For 8 crystals of space group P4mm, the table gives the minimum direct gaps as calculated with PBE+D3(BJ) in GPAW 26.7.0. The mean atomic mass is not a result of the calculations but follows directly from the formula.

```json
[
  {"crystal": "Ca2SnPbF8", "mean atomic mass (u)": 47, "minimum direct gap (eV)": 3.338},
  {"crystal": "Ca2CdSnCl8", "mean atomic mass (u)": 50, "minimum direct gap (eV)": 2.378},
  {"crystal": "SrZrI2O2", "mean atomic mass (u)": 77, "minimum direct gap (eV)": 2.093},
  {"crystal": "ZrPbS2F2", "mean atomic mass (u)": 67, "minimum direct gap (eV)": 1.813},
  {"crystal": "MgSn5O6", "mean atomic mass (u)": 59, "minimum direct gap (eV)": 1.541},
  {"crystal": "MgZnSn2O4", "mean atomic mass (u)": 49, "minimum direct gap (eV)": 1.512},
  {"crystal": "Mg3ZnO4", "mean atomic mass (u)": 25, "minimum direct gap (eV)": 1.459},
  {"crystal": "Sn3PbO4", "mean atomic mass (u)": 78, "minimum direct gap (eV)": 0.209}
]
```

The mean atomic mass does not follow the minimum direct gap in any recognisable way within this table. Taking the 5 crystals that contain oxygen as a group, their mean minimum direct gap is 1.363 eV, against 2.510 eV for all others.